Young's modulus, maximum zone-centre phonon frequency without LO shift and density, calculated with PET-OMat-S in UPET, for 10 crystals that contain cobalt. Values are below.

| crystal | Young's modulus (GPa) | max. phonon at Γ, no LO shift (cm⁻¹) | density (g/cm³) |
|---|---|---|---|
| CdCoC2S6 (R-3) | 60 | 852.8 | 3.7 |
| Co4B3 (C2/c) | 257 | 720.0 | 7.7 |
| CaCoF4 (Cmmm) | 77 | 454.7 | 3.4 |
| Co4NiSi10 (Immm) | 168 | 385.8 | 5.0 |
| NbAl6Co (C2/m) | 161 | 369.9 | 4.3 |
| Nb3Co7W3 (R3m) | 275 | 350.4 | 12.0 |
| AlCo2Ge2 (P-3m1) | 171 | 341.6 | 7.0 |
| VFe5Co4 (P4/mmm) | 192 | 284.6 | 8.1 |
| Co3Ni3Ru (R3m) | 261 | 284.2 | 9.4 |
| Co3Pd2 (R-3m) | 209 | 277.5 | 10.0 |

Most crystals here follow one pattern. The higher the maximum zone-centre phonon frequency without LO shift, the lower the density. A few break it. Co4B3 is an exception with respect to NbAl6Co. Its maximum zone-centre phonon frequency without LO shift is higher (720.0 cm⁻¹ against 369.9 cm⁻¹), but its density is higher (7.7 g/cm³ against 4.3 g/cm³).

Same for Nb3Co7W3 and VFe5Co4. Nb3Co7W3 has the higher maximum zone-centre phonon frequency without LO shift, 350.4 cm⁻¹ against 284.6 cm⁻¹. Its density of 12.0 g/cm³ is still higher than the 8.1 g/cm³ of VFe5Co4. CdCoC2S6 has the highest maximum zone-centre phonon frequency without LO shift in the table, 852.8 cm⁻¹. Co3Pd2 has the lowest, 277.5 cm⁻¹.